For 13 crystals that contain sulfur, we calculated the density and volume per atom with LDA, running CP2K. Here is what came out. We did not calculate the mean atomic mass. It is simply worked out from the formula.

```
crystal    structure  mean atomic mass (u)  density (g/cm³)  volume per atom (Å³)
Cu3SeS2        P-6m2                 55.62             5.45                 16.94
Mo6SbS8          R-3                 63.60             6.05                 17.45
BPS4             I-4                 28.34             2.65                 17.77
GaAgSeS          R3m                 72.16             6.12                 19.59
GaS            P-6m2                 50.89             4.11                 20.55
In2S3          P-3m1                 65.16             4.98                 21.72
Cd2TeS          R-3m                 96.12             6.95                 22.97
ZnHg3S4         Amm2                 99.42             7.14                 23.13
HgPbSeS       P4/mmm                129.71             9.21                 23.38
MgCdSeS         P3m1                 61.94             4.10                 25.11
TlBiS2      P6_3/mmc                119.37             7.79                 25.46
Cd4TeSeS2         Cm                 90.04             5.48                 27.29
BiSbTe2S          Pm                123.60             6.87                 29.85
```

The volume per atom is largest for BiSbTe2S and smallest for Cu3SeS2, with values of 29.85 Å³ and 16.94 Å³. As a rough rule here, the larger the volume per atom, the higher the mean atomic mass. Compare GaS with Mo6SbS8. The volume per atom is larger for GaS (20.55 Å³ against 17.45 Å³), but the mean atomic mass of GaS is lower (50.89 u against 63.60 u). A further exception is MgCdSeS compared with GaAgSeS. Although the volume per atom of MgCdSeS is larger (25.11 Å³ versus 19.59 Å³), its mean atomic mass is lower (61.94 u versus 72.16 u). Averaged over the 3 crystals that contain tellurium, the volume per atom is 26.70 Å³. The other crystals average 21.11 Å³.